This table holds calculated elastic constant C33, elastic constant C44, elastic constant C11 and density for 12 crystals of space group P3m1 that contain lead. The calculations were done in UPET 0.3.1 at the PET-OMAD-S level.

| crystal | C33 (GPa) | C44 (GPa) | C11 (GPa) | density (g/cm³) |
|---|---|---|---|---|
| SnPbSeS | 49 | 30 | 49.83 | 6.83 |
| Ge2SnPb3 | 63 | 10 | 52.22 | 7.29 |
| GeSn2Pb4C | 64 | 9 | 45.51 | 7.61 |
| Sn2PbSe2S | 65 | 44 | 85.01 | 6.72 |
| MgPbAs2 | 67 | 13 | 66.20 | 5.48 |
| SiSnPb2 | 78 | 15 | 60.21 | 6.91 |
| MgSnPbSe3 | 80 | 38 | 80.34 | 6.49 |
| Si2Ge2PbC | 103 | 0 | 114.28 | 6.40 |
| Si2SnPb | 105 | 23 | 86.83 | 5.63 |
| Si2Ge4SnPb | 118 | 26 | 96.97 | 5.48 |
| Ge4PbC3 | 245 | 50 | 162.41 | 6.87 |
| Si4PbC5 | 448 | 100 | 379.50 | 5.38 |

There is a tendency for the density to be lower when the elastic constant C11 is higher. Compare Ge4PbC3 with MgPbAs2. The elastic constant C11 of Ge4PbC3 is higher (162.41 GPa against 66.20 GPa), while its density is higher (6.87 g/cm³ against 5.48 g/cm³), contrary to the tendency.